Formation energy, volume per atom and density for a set of crystals of 6 elements

Listed below are the formation energy, volume per atom and density of 11 crystals of 6 elements. All values were obtained from PET-OMAD-S calculations in UPET.

| crystal | structure | formation energy (eV/atom) | volume per atom (Å³) | density (g/cm³) |
|---|---|---|---|---|
| CsKAgBiI2Br4 | I-4m2 | -1.11 | 37.1 | 4.75 |
| CsKAgBiI4Br2 | I-4m2 | -1.03 | 39.5 | 4.86 |
| CsKAgBiI5Br | Imm2 | -0.99 | 41.2 | 4.85 |
| YSc2AlGaIn3N8 | Cm | -0.80 | 11.5 | 6.59 |
| Y2ScAlGaIn3N8 | Cm | -0.76 | 11.9 | 6.77 |
| Zn4Cd2Hg2P4BrCl3 | Fmm2 | -0.41 | 24.7 | 5.04 |
| Zn2CdHgP2BrCl | Cm | -0.40 | 25.1 | 5.13 |
| Zn4Cd2Hg2P4Br3Cl | Fmm2 | -0.39 | 25.4 | 5.26 |
| Cu2HgSiTeSeS2 | Cm | -0.28 | 21.6 | 6.03 |
| Cu2HgSnTeSeS2 | Cm | -0.24 | 23.6 | 6.30 |
| Cu2HgGeTeSeS2 | Cm | -0.22 | 22.2 | 6.26 |

With 41.2 Å³, the volume per atom of CsKAgBiI5Br is the largest in the set. With 11.5 Å³, that of YSc2AlGaIn3N8 is the smallest. With some exceptions, the crystals with a larger volume per atom are those with a lower density.

One deviation concerns Zn4Cd2Hg2P4Br3Cl and Zn4Cd2Hg2P4BrCl3: with 25.4 Å³ against 24.7 Å³, Zn4Cd2Hg2P4Br3Cl has the larger volume per atom, yet its density, 5.26 g/cm³, is higher than the 5.04 g/cm³ of Zn4Cd2Hg2P4BrCl3. The mean atomic mass is 80 u for Zn4Cd2Hg2P4Br3Cl and 75 u for Zn4Cd2Hg2P4BrCl3. This difference outweighs the larger volume per atom of Zn4Cd2Hg2P4Br3Cl, which is therefore the denser of the two. In the series Cu2HgSiTeSeS2 21.6 Å³, Cu2HgGeTeSeS2 22.2 Å³, Cu2HgSnTeSeS2 23.6 Å³, one element is replaced by the next member down its group, and the volume per atom increases at each step.

The calculations give no information on the synthesizability of all of these crystals. Several exist only as computed structures.